We calculate net spin moments per atom for 11 crystals that contain phosphorus with r2SCAN, running VASP, and list the results below. We take structures that were relaxed beforehand with PBE+U, not with the method of these calculations. The mean atomic mass is not a calculated result. It follows directly from the formula.

| crystal | net moment per atom (μB) | mean atomic mass (u) |
|---|---|---|
| LiVP2O7 (P2_1) | 0.18 | 21.07 |
| VAl2P3O12 (C2) | 0.11 | 21.66 |
| Na2NiP2O7 (C2/c) | 0.17 | 23.22 |
| NiP2F12 (I-42d) | 0.13 | 23.24 |
| VCo2P2O9 (I4cm) | 0.36 | 26.77 |
| K2Co2P2O9 (P-1) | 0.00 | 26.80 |
| Mn2CdP2O10 (Fddd) | 0.40 | 29.61 |
| MnCuPO4 (Cmcm) | 0.00 | 30.49 |
| BaMnP2O8 (P-3m1) | 0.00 | 31.85 |
| BaNiP2O7 (P-1) | 0.18 | 33.63 |
| V2HgP2O10 (Fdd2) | 0.13 | 34.96 |

We find no clear link between the net spin moment per atom and the mean atomic mass for these crystals.